Computed effective electron mass, effective hole mass and minimum direct gap of crystals of four elements

For 12 crystals of four elements, we calculated the effective electron mass, effective hole mass and minimum direct gap with PBE, using CP2K. The results are given below. The calculations start from structures previously relaxed with PBEsol. The mean atomic mass follows from the formula alone and does not depend on the calculations.

```
crystal     structure  mean atomic mass (u)  electron mass (mₑ)  hole mass (mₑ)  minimum direct gap (eV)
AlIn2SbP2        Imm2                  73.4                0.06            0.11                      0.3
LiIn2AuSe4        I-4                  93.7                0.06            0.17                      0.3
Zn5CdSe3S3         Cm                  64.4                0.13            0.34                      1.5
YAlGa2N4         P3m1                  38.9                0.23            0.86                      2.1
YSc3Ga2N6          Cm                  37.3                0.30            0.88                      2.0
Sr2HfPbO6       Fm-3m                  65.7                0.33            1.28                      2.8
KLaZr2O6        I-42m                  45.6                2.03            1.30                      3.7
CdGeH2O4           Pm                  31.4                0.25            1.50                      1.5
Li4YTaO6           C2                  32.8                0.85            1.79                      4.1
MgAlInO4          R3m                  32.9                0.31            2.57                      2.9
HfTiSn2O8       I-42m                  49.3                0.47            3.53                      2.5
NaAuRe2O8         I-4                  60.0                0.74            4.24                      1.3
```

Crystals with a larger minimum direct gap tend to have a larger effective electron mass as well. YAlGa2N4 departs from this trend. Its minimum direct gap is larger than that of NaAuRe2O8 (2.1 eV against 1.3 eV), yet its effective electron mass is smaller (0.23 mₑ against 0.74 mₑ).